# Crystals that contain tantalum: volume per atom and maximum zone-centre phonon frequency without LO shift

For 8 crystals that contain tantalum we now have volume per atom and maximum zone-centre phonon frequency without LO shift, calculated at the PBE level in GPAW 26.7.0. They are all in the table.

```
crystal,volume per atom (Å³),"max. phonon at Γ, no LO shift (cm⁻¹)"
TaS4 (P4/mcc),19.2,360
TaNbGa6 (C2/m),16.1,231
TaNbP4 (Cm),16.1,435
TaC (zinc blende),14.1,624
Ta2N (CdI2 type),13.6,555
ScTaGe2O6 (Fm-3m),13.1,882
LaTaSi2O8 (I-4m2),12.2,1010
TiTaC2 (P4/mmm),10.8,623
```

There is a general tendency for a larger volume per atom to come with a lower maximum zone-centre phonon frequency without LO shift. ScTaGe2O6 and TiTaC2 don't fit this. The volume per atom of ScTaGe2O6 is larger (13.1 Å³ vs. 10.8 Å³), but its maximum zone-centre phonon frequency without LO shift of 882 cm⁻¹ is higher than the 623 cm⁻¹ of TiTaC2. The volume per atom of TaS4 is largest in the table at 19.2 Å³, while that of TiTaC2 is smallest at 10.8 Å³. The PBE volumes are usually a bit larger than measured ones, which means the densities are a bit too low.